This table holds calculated ionisation energy, electron affinity and minimum direct gap for 7 films with (110) faces. The method was LDA, and the program GPAW with local orbitals. Before these calculations, the structures were relaxed with PBEsol, which is not the method used here.

```
crystal        crystal structure                     film  ionisation energy (eV)  electron affinity (eV)  minimum direct gap (eV)
Ga2SbAs(110)                   –   8 Å, Sb at the surface                     4.5                    3.97                      0.9
GaAs(110)                      –   8 Å, As at the surface                     5.1                    4.10                      1.3
Ga2AsP(110)                    –    8 Å, P at the surface                     5.4                    4.27                      1.3
CdS(110)             zinc blende                    6.2 Å                     6.1                    4.44                      1.7
Hg5Se2S3(110)                  –  10 Å, Se at the surface                     5.4                    5.06                      0.4
HgS(110)                       –   10 Å, S at the surface                     5.7                    5.26                      0.4
CdO(110)             zinc blende                    9.0 Å                     6.1                    5.59                      0.5
```

The mean ionisation energy is 5.0 eV among the 3 crystals that contain gallium and 5.8 eV among the remainder. As a tendency, the crystals whose ionisation energy is higher also show a larger electron affinity. Against the tendency, CdS(110) shows a higher ionisation energy than HgS(110) (6.1 eV against 5.7 eV) together with a smaller electron affinity (4.44 eV against 5.26 eV).